For 17 crystals of space group I-42m that contain oxygen, lattice parameter c and mean nearest-neighbour distance were calculated with SevenNet-l3i5+D3(BJ) using SevenNet 0.13.0 and are tabulated below.

| crystal | c (Å) | mean nearest-neighbour distance (Å) |
|---|---|---|
| ZrHf2TiO8 | 10.4428 | 1.978 |
| Zr3GeO8 | 10.5487 | 1.960 |
| Hf3TiO8 | 10.3684 | 1.976 |
| ScAl2BiO6 | 7.4909 | 1.969 |
| Hf3SnO8 | 10.5041 | 2.036 |
| NaLaSn2O6 | 8.2297 | 2.153 |
| NaLaHf2O6 | 8.2673 | 2.165 |
| InAgSi2O6 | 7.3292 | 1.915 |
| Rb3TaO8 | 8.0619 | 1.886 |
| Zr2HfTiO8 | 10.4195 | 1.991 |
| CaHf2PbO6 | 8.2931 | 2.172 |
| LaScAl2O6 | 7.4802 | 1.977 |
| CaTi2PbO6 | 7.8955 | 2.077 |
| NaLaPb2O6 | 8.6097 | 2.243 |
| SrTi2PbO6 | 7.8828 | 2.106 |
| NaLaZr2O6 | 8.3905 | 2.192 |
| Zn2AlAgO4 | 8.4018 | 1.901 |

No clear link between mean nearest-neighbour distance and lattice parameter c appears in these data. With mean nearest-neighbour distance values of 1.976 Å and 1.977 Å, Hf3TiO8 and LaScAl2O6 are close, yet their lattice parameter c differs clearly: 10.3684 Å against 7.4802 Å.

The lattice parameter c is largest for Zr3GeO8 (10.5487 Å) and smallest for InAgSi2O6 (7.3292 Å). Mean lattice parameter c: 9.9504 Å for the 4 crystals that contain zirconium, 8.3704 Å for the rest.